We calculate the change in volume per atom and distance to the site's neighbours of 18 point defects in crystals that contain magnesium with PBEsol, using VASP 6.6.1, and collect the results below.

```
crystal,crystal structure,defect,change in volume (%),mean distance to neighbours (Å)
LiMgP,half-Heusler,"Se-doped, cell of 48 atoms",0.442,2.7195
MgHgSe2,P3m1,12.5% Sb,2.658,2.7444
MgNi3C,Pm-3m,12.5% Li,-0.658,2.6041
Mg2Si,antifluorite,"Ca-doped, cell of 24 atoms",2.412,2.8178
MgSiN2,Pna2_1,12.5% Sb,4.035,2.0726
MgZnCdO3,Cm,25% La,5.403,2.2787
MgCd4Se4S,Imm2,12.5% As,-0.263,2.5954
MgSe,zinc blende,"Au-doped, cell of 54 atoms",-0.087,2.5823
Mg3Cd3Te5Se,P3m1,"Al-doped, cell of 36 atoms",0.061,2.7069
Li3Mg3Ag2,Amm2,8.33% Au,-1.700,2.8689
MgCr2O4,I4_1/amd,"Ag-doped, cell of 28 atoms",2.200,2.1295
SrMgSe2,R-3m,"7.14% Br, −1.5% biaxial strain in the (0001) plane",0.723,3.0499
MgHgTeSe,Pmm2,25% P,-4.309,2.4871
Mg2Cd2Te3Se,Cm,25% In,2.062,2.8874
Mg3CdTe3Se,Pmm2,"In-doped, cell of 32 atoms",1.443,2.8831
Mg4Zn3O7,R3m,25% Ag,4.802,2.4343
Mg2SO,P4/mmm,"N-doped, +0.5% biaxial strain in the (001) plane, cell of 32 atoms",-1.768,2.1651
BaSrMgTeO6,F-43m,8.33% N,1.115,2.0521
```

At 5.403 %, the change in volume per atom of MgZnCdO3 with 25% La is the largest in the set. MgHgTeSe with 25% P has the smallest, -4.309 %. The distance to the site's neighbours gives no useful indication of the change in volume per atom here. Ag-doped MgCr2O4 and N-doped Mg2SO have nearly the same distance to the site's neighbours, 2.1295 Å and 2.1651 Å, but clearly different changes in volume per atom, 2.200 % and -1.768 %.